**Point defects in crystals that contain iridium: change in volume per atom and distance to the site's neighbours**

This table covers 9 point defects in crystals that contain iridium. For each of them it gives the change in volume per atom and distance to the site's neighbours. The values come from PET-OMat-S calculations run in UPET.

\begin{tabular}{lrrrr}
\hline
crystal & crystal structure & defect & change in volume (\%) & mean distance to neighbours (Å) \\
\hline
CoPd2IrAs2 & Pmn2\_1 & 25\% Ni & -2.293 & 2.8336 \\
Nb3Ir & Pm-3n & Mn-doped, cell of 32 atoms & -1.031 & 2.9675 \\
PtIrSi2 & Pmn2\_1 & 12.5\% Ru & -0.231 & 2.6556 \\
Ti2Al2RhIrRu2 & I4mm & Co-doped, cell of 32 atoms & -0.737 & 2.7969 \\
Mn3AlIr4 & Im-3m & Ge-doped, cell of 32 atoms & 0.435 & 2.6142 \\
Ba2CaIrO6 & Fm-3m & Sb-doped, cell of 40 atoms & 0.916 & 2.0094 \\
HfIrSi2 & Pmn2\_1 & Ga-doped, cell of 32 atoms & 0.439 & 2.6926 \\
TiIrO4 & Cmmm & In-doped, cell of 24 atoms & 2.307 & 2.1455 \\
Zr2AuIrSn2 & R3m & Fe-doped, cell of 24 atoms & -1.093 & 2.6669 \\
\hline
\end{tabular}

- The distance to the site's neighbours ranges from 2.0094 Å for Sb-doped Ba2CaIrO6 to 2.9675 Å for Mn-doped Nb3Ir.
- The table shows a tendency. A larger change in volume per atom usually comes with a smaller distance to the site's neighbours.
- Co-doped Ti2Al2RhIrRu2 and Fe-doped Zr2AuIrSn2 go against this tendency. Co-doped Ti2Al2RhIrRu2 has the larger change in volume per atom, -0.737 % against -1.093 %. Yet its distance to the site's neighbours is larger, 2.7969 Å against 2.6669 Å.